### Computed density of states near the Fermi level, maximum atomic spin moment, substitution energy and distance to the site's neighbours in point defects in crystals that contain manganese

The table below lists the density of states near the Fermi level, maximum atomic spin moment, substitution energy and distance to the site's neighbours of 8 point defects in crystals that contain manganese, which I calculated with PBEsol in Quantum ESPRESSO 7.5.

```
crystal     crystal structure                      defect  DOS within 0.4 eV of the Fermi level (states/eV per atom)  max. spin moment of an atom (μB)  substitution energy (eV)  mean distance to neighbours (Å)
Na2Mn2AsP                P4mm   O-doped, cell of 24 atoms                                                        0.6                              1.83                      -0.5                           1.9567
MnAu                CsCl type  Cu-doped, cell of 32 atoms                                                        0.6                              3.84                      -0.3                           2.7259
ScMnO3                 P6_3cm  Zr-doped, cell of 30 atoms                                                        0.2                              3.05                       0.3                           2.1506
MnS                 rock salt  Cd-doped, cell of 32 atoms                                                        0.6                              3.78                       0.5                           2.5949
La2MnCoSi2              P-4m2  Ca-doped, cell of 24 atoms                                                        0.9                              0.34                       0.6                           3.0511
MnBe2Co               Heusler  Al-doped, cell of 32 atoms                                                        0.4                              2.43                       0.6                           2.3924
MnCo2Si               Heusler  Ge-doped, cell of 32 atoms                                                        0.4                              2.85                       0.8                           2.4405
Sr2TiMnO6              P4/mmm   V-doped, cell of 40 atoms                                                        0.1                              2.54                       1.3                           1.8773
```

Crystals with a higher density of states near the Fermi level mostly had a larger distance to the site's neighbours as well. This did not hold for O-doped Na2Mn2AsP compared with Ge-doped MnCo2Si. With a higher density of states near the Fermi level of 0.6 states/eV per atom against 0.4 states/eV per atom, O-doped Na2Mn2AsP still had a smaller distance to the site's neighbours, 1.9567 Å against 2.4405 Å. Averaged over the 3 crystals that contain cobalt, the distance to the site's neighbours was 2.6280 Å. For the others the mean was 2.2611 Å. The distance to the site's neighbours ranged from 1.8773 Å for V-doped Sr2TiMnO6 up to 3.0511 Å for Ca-doped La2MnCoSi2. The defects were neutral, and their energies were for atoms exchanged with the pure elements.